The table lists 18 point defects in crystals that contain tantalum. For each, it gives the maximum shift of a host atom and density of states near the Fermi level. The values were calculated with PBEsol in Quantum ESPRESSO.

```
crystal,crystal structure,defect,max. shift of a host atom (Å),DOS within 0.4 eV of the Fermi level (states/eV per atom)
TiTaWN3,P3m1,"W-on-Ti antisite, cell of 24 atoms",0.03,0.2
TaMoN2,P-6m2,"Mo vacancy, cell of 35 atoms",0.12,0.2
TaNb3N4,C2,"Ta vacancy, cell of 31 atoms",0.17,0.2
ZrTaNb2N4,P-6m2,"H interstitial, cell of 33 atoms",0.03,0.3
HfTa2Nb3N6,Amm2,"Nb vacancy (site 1 of 3), cell of 23 atoms",0.07,0.3
ZrTa4C5,I4/m,"O interstitial, cell of 31 atoms",0.54,0.3
TaVN2,P-6,"V vacancy (site 2 of 3), cell of 35 atoms",0.09,0.3
TaNb2N3,P-6m2,"Nb vacancy, cell of 23 atoms",0.12,0.3
Ta2AlC,P6_3/mmc,"H interstitial, cell of 33 atoms",0.08,0.3
TaSiC2,P3m1,"Si-on-Ta antisite (site 1 of 3), cell of 36 atoms",0.19,0.3
TaNb3C4,Pm-3m,"C vacancy (next to 4 Nb and 2 Ta), cell of 31 atoms",0.10,0.4
TaNbC2,P-6m2,"Ta interstitial, cell of 33 atoms",0.17,0.4
TaNbVC3,P3m1,"C interstitial, cell of 25 atoms",0.45,0.4
TaNbS2F4,P4/mmm,"Ta interstitial, cell of 33 atoms",0.67,0.5
TaW6Mo,P2/m,"Ta vacancy, cell of 31 atoms",0.11,0.5
TaMoC2,P-6m2,"Ta-on-Mo antisite, cell of 36 atoms",0.04,0.5
TaNbMo2,I4/mmm,"Nb vacancy, −3% biaxial strain in the (001) plane, cell of 31 atoms",0.06,0.7
Ta,bcc,"Ta vacancy, cell of 31 atoms",0.15,1.2
```

We looked for a link between maximum shift of a host atom and density of states near the Fermi level. The table showed none that was clear.